### Films that contain silicon: work function and density of states near the Fermi level

This data set lists the work function and density of states near the Fermi level of 11 films that contain silicon, all calculated with PBE in VASP 6.6.1. The crystal structures had been relaxed with PBEsol before these calculations were made.

| crystal | crystal structure | film | work function (eV) | DOS within 0.2 eV of the Fermi level (states/eV per atom) |
|---|---|---|---|---|
| ZrTiSi2(010) | Pmc2_1 | 5.1 Å | 3.913 | 1.185 |
| ZrTiSi2Ge2(100) | C2 | 8.7 Å | 3.997 | 0.460 |
| MnSi(001) | P2_13 | 6.7 Å | 4.277 | 0.578 |
| HfSi2(001) | Cmcm | 7.3 Å | 4.279 | 0.353 |
| MoSi2(001) | I4/mmm | 3.9 Å | 4.395 | 1.259 |
| CoNiSi4(100) | P4/nmm | 3.8 Å | 4.645 | 0.510 |
| CrRu2Si(110) | Heusler | 8.3 Å | 4.655 | 0.890 |
| TaNiSi(110) | half-Heusler | 9.9 Å | 4.717 | 0.387 |
| FeCo2Si(110) | Heusler | 3.9 Å | 4.750 | 0.800 |
| Al6Ni5Ru5Si4(110) | – | 10 Å, Si at the surface | 4.875 | 0.294 |
| IrSi(100) | Pnma | 11.1 Å | 4.966 | 0.631 |

IrSi(100) has the largest work function in this set, 4.966 eV, while ZrTiSi2(010) has the smallest, 3.913 eV. Knowing the work function of a crystal in this set does not tell you much about its density of states near the Fermi level. TaNiSi(110) and FeCo2Si(110) are a useful pair to compare. Their work function is nearly equal, 4.717 eV and 4.750 eV, while the density of states near the Fermi level differs clearly, 0.387 states/eV per atom and 0.800 states/eV per atom.